The table below lists minimum direct gaps for 15 crystals of three elements, calculated with PBEsol in FLEUR MaX-R8.1. Geometries come from an earlier relaxation with r2SCAN. Mean atomic mass comes from the formula alone, not from the calculations.

```
crystal      structure  minimum direct gap (eV)  mean atomic mass (u)
AlHO2             Pa-3                      5.5                 15.00
Al2Si2O7         Fd-3m                      4.2                 20.19
ScAlO3        P6_3/mmc                      4.4                 23.99
GaAl3N4             Cm                      3.5                 25.84
MgZnO2              Cm                      1.8                 30.42
K3ScCl6          Fm-3m                      4.0                 37.50
CoCuO2            R-3m                      0.6                 38.62
YTaO4           P2_1/c                      2.8                 55.64
Rb2SnCl6         Fm-3m                      2.5                 55.82
K3Cu3As2          R-3m                      1.2                 57.22
In2CdO4         spinel                      1.0                 58.01
Al2SbAs           P3m1                      0.3                 62.66
NbRhSi    half-Heusler                      0.8                 74.63
CsTlCl3          Fm-3m                      1.6                 88.73
NbFeSb    half-Heusler                      1.2                 90.17
```

Minimum direct gap and mean atomic mass run against each other here: a larger minimum direct gap mostly comes with a lower mean atomic mass. CsTlCl3 and CoCuO2 do not fit the tendency. The minimum direct gap of CsTlCl3 is larger (1.6 eV against 0.6 eV), while its mean atomic mass is higher (88.73 u against 38.62 u). A further exception is NbFeSb against Al2SbAs. NbFeSb has 1.2 eV for minimum direct gap and Al2SbAs has 0.3 eV, so NbFeSb has the larger minimum direct gap, while the mean atomic mass of NbFeSb (90.17 u) is higher than that of Al2SbAs (62.66 u).